Calculated mean nearest-neighbour distance, shear modulus and elastic constant C44 of crystals of three elements

Below are 9 crystals of three elements with their mean nearest-neighbour distance, shear modulus and elastic constant C44, each calculated with SevenNet-0 using SevenNet 0.13.0.

```
crystal,structure,mean nearest-neighbour distance (Å),shear modulus (GPa),C44 (GPa)
ZnGeTe2,R-3m,2.9226,17,20
LaSmCl6,P-6,2.9087,17,25
Nb6GaPb,Pm-3,2.6471,48,41
Fe2Co3Pt3,P-4m2,2.6110,43,52
Co6Ag5Ru3,P3m1,2.5795,38,20
FeNiPt,P3m1,2.5148,40,29
Y3GaN4,R-3m,2.3663,44,68
LiGaS2,I-42d,2.3403,20,30
HfTi4N4,I4/m,2.0809,115,95
```

As a rule, the shear modulus is higher where the elastic constant C44 is higher, with some exceptions. The trend does not hold for LaSmCl6 and Co6Ag5Ru3. With 25 GPa against 20 GPa, LaSmCl6 has the higher elastic constant C44, and still its shear modulus, at 17 GPa, is lower than that of Co6Ag5Ru3, at 38 GPa.